For 20 crystals of space group Cmcm, we collect here the formation energy, density and mean nearest-neighbour distance as obtained from PBEsol calculations carried out in VASP 6.6.1. The column for mean atomic mass is derived from the chemical formula rather than from the calculations.

```json
[
  {"crystal": "Li2TeO4", "mean atomic mass (u)": 29.4, "formation energy (eV/atom)": -1.4692, "density (g/cm³)": 4.11, "mean nearest-neighbour distance (Å)": 1.88},
  {"crystal": "K2AuAs", "mean atomic mass (u)": 87.5, "formation energy (eV/atom)": -0.4823, "density (g/cm³)": 5.04, "mean nearest-neighbour distance (Å)": 2.92},
  {"crystal": "Na2LiTe3", "mean atomic mass (u)": 72.6, "formation energy (eV/atom)": -0.6757, "density (g/cm³)": 4.13, "mean nearest-neighbour distance (Å)": 3.05},
  {"crystal": "Au2PbP2", "mean atomic mass (u)": 132.6, "formation energy (eV/atom)": -0.1587, "density (g/cm³)": 10.67, "mean nearest-neighbour distance (Å)": 2.39},
  {"crystal": "CrB", "mean atomic mass (u)": 31.4, "formation energy (eV/atom)": -0.5752, "density (g/cm³)": 6.41, "mean nearest-neighbour distance (Å)": 1.95},
  {"crystal": "Hf2ZnO5", "mean atomic mass (u)": 62.8, "formation energy (eV/atom)": -3.0486, "density (g/cm³)": 7.91, "mean nearest-neighbour distance (Å)": 2.00},
  {"crystal": "CsInCl2", "mean atomic mass (u)": 79.7, "formation energy (eV/atom)": -1.3503, "density (g/cm³)": 3.88, "mean nearest-neighbour distance (Å)": 3.10},
  {"crystal": "Pt2W", "mean atomic mass (u)": 191.3, "formation energy (eV/atom)": -0.3654, "density (g/cm³)": 21.16, "mean nearest-neighbour distance (Å)": 2.72},
  {"crystal": "PbTe", "mean atomic mass (u)": 167.4, "formation energy (eV/atom)": -0.3334, "density (g/cm³)": 8.18, "mean nearest-neighbour distance (Å)": 3.24},
  {"crystal": "YBi2", "mean atomic mass (u)": 169.0, "formation energy (eV/atom)": -0.6161, "density (g/cm³)": 9.85, "mean nearest-neighbour distance (Å)": 3.23},
  {"crystal": "LaSn4", "mean atomic mass (u)": 122.8, "formation energy (eV/atom)": -0.5135, "density (g/cm³)": 7.58, "mean nearest-neighbour distance (Å)": 3.15},
  {"crystal": "Cu2AuSn", "mean atomic mass (u)": 110.7, "formation energy (eV/atom)": -0.0543, "density (g/cm³)": 11.88, "mean nearest-neighbour distance (Å)": 2.68},
  {"crystal": "Fe2PbS3", "mean atomic mass (u)": 69.2, "formation energy (eV/atom)": -0.4193, "density (g/cm³)": 6.57, "mean nearest-neighbour distance (Å)": 2.30},
  {"crystal": "Sb2O5", "mean atomic mass (u)": 46.2, "formation energy (eV/atom)": -1.3146, "density (g/cm³)": 5.52, "mean nearest-neighbour distance (Å)": 1.98},
  {"crystal": "CaMoO3", "mean atomic mass (u)": 36.8, "formation energy (eV/atom)": -2.4370, "density (g/cm³)": 5.52, "mean nearest-neighbour distance (Å)": 2.08},
  {"crystal": "AlFeCo2", "mean atomic mass (u)": 50.2, "formation energy (eV/atom)": -0.3268, "density (g/cm³)": 7.48, "mean nearest-neighbour distance (Å)": 2.42},
  {"crystal": "LaCoSi2", "mean atomic mass (u)": 63.5, "formation energy (eV/atom)": -0.8009, "density (g/cm³)": 6.05, "mean nearest-neighbour distance (Å)": 2.49},
  {"crystal": "BaCdSO", "mean atomic mass (u)": 74.4, "formation energy (eV/atom)": -1.6541, "density (g/cm³)": 5.88, "mean nearest-neighbour distance (Å)": 2.43},
  {"crystal": "MgAl2Cu", "mean atomic mass (u)": 35.5, "formation energy (eV/atom)": -0.1850, "density (g/cm³)": 3.63, "mean nearest-neighbour distance (Å)": 2.52},
  {"crystal": "ZrAl2O5", "mean atomic mass (u)": 28.1, "formation energy (eV/atom)": -3.2045, "density (g/cm³)": 4.20, "mean nearest-neighbour distance (Å)": 1.89}
]
```

The mean nearest-neighbour distance ranges from 1.88 Å for Li2TeO4 to 3.24 Å for PbTe. In most cases, a crystal with a higher mean atomic mass than another also has a larger mean nearest-neighbour distance.

An example of an exception is provided by Au2PbP2 and Na2LiTe3. The mean atomic mass is higher for Au2PbP2 (132.6 u) than for Na2LiTe3 (72.6 u), but the mean nearest-neighbour distance is smaller for Au2PbP2, at 2.39 Å against 3.05 Å. Likewise, Fe2PbS3 has a higher mean atomic mass than MgAl2Cu (69.2 u and 35.5 u, respectively), but the mean nearest-neighbour distance of Fe2PbS3 is smaller: 2.30 Å, compared with 2.52 Å for MgAl2Cu.